Films that contain phosphorus: ionisation energy, electron affinity and band gap

This table gives 11 films that contain phosphorus and their ionisation energy, electron affinity and band gap. All values come from HSE03 calculations run in VASP. All structures were first relaxed with PBE. The values were then calculated on these structures.

| crystal | crystal structure | film | ionisation energy (eV) | electron affinity (eV) | band gap (eV) |
|---|---|---|---|---|---|
| B2SbP(11-20) | P3m1 | 8.7 Å | 5.082 | 4.32 | 0.77 |
| In3AsP2(100) | I-4m2 | 6.4 Å | 5.363 | 4.34 | 1.02 |
| AlGa2SbP2(11-20) | P3m1 | 6.1 Å | 5.415 | 4.70 | 0.71 |
| Al2In2SbP3(11-20) | – | 8 Å, Sb at the surface | 5.458 | 3.65 | 1.80 |
| InP(10-10) | wurtzite | 7.3 Å | 5.483 | 3.80 | 1.69 |
| In2AsP(11-20) | P3m1 | 8.6 Å | 5.526 | 3.83 | 1.69 |
| In2PN(11-20) | P3m1 | 7.8 Å | 5.542 | 4.50 | 1.04 |
| Al5As4P(11-20) | R3m | 6.0 Å | 5.745 | 4.97 | 0.77 |
| Al2AsP(11-20) | R3m | 7.9 Å | 5.898 | 4.12 | 1.77 |
| ZnGeP2(110) | I-42d | 3.9 Å | 6.079 | 4.24 | 1.84 |
| Al5As2P3(11-20) | R3m | 4.0 Å | 6.248 | 3.58 | 2.66 |

Al5As2P3(11-20) has the largest band gap in the table (2.66 eV). The smallest belongs to AlGa2SbP2(11-20) (0.71 eV). The electron affinity and the band gap tend to move in opposite directions. A larger electron affinity usually goes with a smaller band gap. Compare ZnGeP2(110) and InP(10-10). The electron affinity is 4.24 eV for ZnGeP2(110) and 3.80 eV for InP(10-10). The band gap is 1.84 eV for ZnGeP2(110) and 1.69 eV for InP(10-10). So ZnGeP2(110) has the larger electron affinity but the larger band gap.